We run FLEUR with PBE on 10 crystals that contain oxygen and report their calculated band gaps in the table. The crystal structures stem from an earlier r2SCAN relaxation. The formula alone fixes the mean atomic mass, so the calculations do not affect it.

| crystal | mean atomic mass (u) | band gap (eV) |
|---|---|---|
| BAsO4 (I-4) | 24.95 | 4.733 |
| SrTiAl2O6 (I-42m) | 28.54 | 1.402 |
| KNbO3 (cubic perovskite) | 36.00 | 1.566 |
| AlInO3 (cubic perovskite) | 37.96 | 0.000 |
| ScTi2AuO6 (I-42m) | 43.37 | 0.685 |
| Sr2CuO3 (Immm) | 47.80 | 0.000 |
| Ba2TiNbO6 (P4/mmm) | 51.14 | 0.000 |
| ZrHfO4 (I4_1/a) | 55.62 | 4.307 |
| In2CO (P3m1) | 64.41 | 0.000 |
| HfO2 (Pa-3) | 70.16 | 3.924 |

We find no clear link between the mean atomic mass and the band gap in this set.